## A table of calculated electron affinity and band gap for films with (110) faces

Using VASP 6.6.1 and LDA, we determined the electron affinity and band gap of 13 films with (110) faces. The table summarizes these results.

```
crystal         crystal structure                     film  electron affinity (eV)  band gap (eV)
InAlN2(110)                 I-42d                    4.9 Å                   4.599          0.695
InAs(110)             zinc blende                    6.4 Å                   4.816          0.273
HfO2(110)                  rutile                   13.5 Å                   4.104          3.554
ScAlN2(110)                P4/mmm                    8.5 Å                   2.660          1.180
Mg3ZnS4(110)               P4/mmm                    7.6 Å                   4.178          1.172
SiC(110)              zinc blende          6.1 Å, H-capped                   2.952          2.361
GaN(110)              zinc blende                   11.0 Å                   4.379          1.657
GaAs(110)                    Pa-3                   12.2 Å                   4.613          0.175
Ge(110)                      Ia-3          7.3 Å, H-capped                   3.997          0.593
Mg3Cd2O5(110)                   –   8 Å, Cd at the surface                   4.761          0.888
InCuTe2(110)                I-42d                    6.5 Å                   4.813          0.155
In5Sb3As2(110)                  –  11 Å, As at the surface                   4.385          0.438
AgInTe2(110)                I-42d                    4.5 Å                   4.060          1.527
```

The electron affinity ranged from 2.660 eV for ScAlN2(110) to 4.816 eV for InAs(110). A larger band gap was, as a rule, accompanied by a smaller electron affinity. Against this tendency, the band gap of HfO2(110) (3.554 eV) exceeded that of ScAlN2(110) (1.180 eV), while the electron affinity of HfO2(110), at 4.104 eV, was larger than that of ScAlN2(110), at 2.660 eV. A close match in band gap between ScAlN2(110) (1.180 eV) and Mg3ZnS4(110) (1.172 eV) was not reflected in the electron affinity, which was 2.660 eV and 4.178 eV, respectively.